Quantum ESPRESSO 7.5 calculations with PBEsol gave the band gap, electron affinity and surface energy of the 8 films that contain germanium in the table.

```
crystal            crystal structure    film  band gap (eV)  electron affinity (eV)  surface energy (J/m²)
Ge4SnTe4Se(11-20)                R3m   6.3 Å           0.37                    4.35                   0.45
Ge5Te2Se2S(11-20)                R3m   6.0 Å           0.53                    4.32                   0.42
MgGeSe3(11-20)                   R3c   9.9 Å           0.93                    4.26                   0.09
GeSnSeS(110)                  Pmc2_1  11.7 Å           0.81                    4.08                   0.28
HfGeO4(001)                   I4_1/a   7.8 Å           3.71                    3.86                   1.13
CaLi2GeO4(100)                 I-42m   7.7 Å           3.45                    3.61                   1.06
Li2ZnGeO4(010)                  C2/m   7.3 Å           2.29                    3.57                   1.27
NaGeNO(100)                   Pca2_1   8.4 Å           2.24                    3.29                   1.07
```

A larger band gap generally goes with a smaller electron affinity here, though not in every case. Not every pair fits. Although the band gap of HfGeO4(001) is larger than that of NaGeNO(100) (3.71 eV, 2.24 eV), its electron affinity, 3.86 eV, is larger than the 3.29 eV of NaGeNO(100).